## Computed outward shift of the neighbours, maximum atomic spin moment, maximum shift of a host atom and maximum gap near the Fermi level of selected indium vacancies

For 9 indium vacancies, the outward shift of the neighbours, maximum atomic spin moment, maximum shift of a host atom and maximum gap near the Fermi level were calculated with PBEsol, using VASP, and are listed in the table.

```json
[
  {"crystal": "ScAlIn2O6", "crystal structure": "R3", "defect": "In vacancy (site 1 of 2), cell of 39 atoms", "mean outward shift of neighbours (Å)": 0.19, "max. spin moment of an atom (μB)": 0.422, "max. shift of a host atom (Å)": 0.4, "max. gap near the Fermi level (eV)": 2.263},
  {"crystal": "Sc2AlInO6", "crystal structure": "R3", "defect": "In vacancy, cell of 39 atoms", "mean outward shift of neighbours (Å)": 0.18, "max. spin moment of an atom (μB)": 0.436, "max. shift of a host atom (Å)": 0.4, "max. gap near the Fermi level (eV)": 3.475},
  {"crystal": "ZnIn2O4", "crystal structure": "spinel", "defect": "In vacancy, cell of 27 atoms", "mean outward shift of neighbours (Å)": 0.18, "max. spin moment of an atom (μB)": 0.359, "max. shift of a host atom (Å)": 0.2, "max. gap near the Fermi level (eV)": 1.067},
  {"crystal": "GaInO3", "crystal structure": "R32", "defect": "In vacancy, cell of 39 atoms", "mean outward shift of neighbours (Å)": 0.15, "max. spin moment of an atom (μB)": 0.394, "max. shift of a host atom (Å)": 0.4, "max. gap near the Fermi level (eV)": 1.395},
  {"crystal": "GaInCu2O4", "crystal structure": "P-3m1", "defect": "In vacancy, cell of 31 atoms", "mean outward shift of neighbours (Å)": 0.12, "max. spin moment of an atom (μB)": 0.223, "max. shift of a host atom (Å)": 0.2, "max. gap near the Fermi level (eV)": 0.447},
  {"crystal": "Sc2Al2InN5", "crystal structure": "R-3m", "defect": "In vacancy, cell of 39 atoms", "mean outward shift of neighbours (Å)": 0.09, "max. spin moment of an atom (μB)": 0.102, "max. shift of a host atom (Å)": 0.1, "max. gap near the Fermi level (eV)": 0.796},
  {"crystal": "ZnAlInO4", "crystal structure": "Imma", "defect": "In vacancy, cell of 27 atoms", "mean outward shift of neighbours (Å)": 0.06, "max. spin moment of an atom (μB)": 0.328, "max. shift of a host atom (Å)": 0.1, "max. gap near the Fermi level (eV)": 2.010},
  {"crystal": "AlGaInP3", "crystal structure": "Imm2", "defect": "In vacancy, cell of 29 atoms", "mean outward shift of neighbours (Å)": -0.35, "max. spin moment of an atom (μB)": 0.110, "max. shift of a host atom (Å)": 0.4, "max. gap near the Fermi level (eV)": 1.131},
  {"crystal": "Ga2InP3", "crystal structure": "I-4m2", "defect": "In vacancy, cell of 29 atoms", "mean outward shift of neighbours (Å)": -0.36, "max. spin moment of an atom (μB)": 0.082, "max. shift of a host atom (Å)": 0.4, "max. gap near the Fermi level (eV)": 0.920}
]
```

Among these crystals, the In vacancy in Sc2AlInO6 has the largest maximum atomic spin moment (0.436 μB) and the In vacancy in Ga2InP3 the smallest (0.082 μB). As a rule, the outward shift of the neighbours is larger where the maximum atomic spin moment is larger, though the trend is not strict. The trend does not hold for the In vacancy in Sc2AlInO6 and the In vacancy in ScAlIn2O6. Although the In vacancy in Sc2AlInO6 has a larger maximum atomic spin moment (0.436 μB versus 0.422 μB), its outward shift of the neighbours is smaller, at 0.18 Å compared with 0.19 Å. The mean maximum atomic spin moment is 0.360 μB among the 6 crystals that contain oxygen and 0.098 μB among those that do not.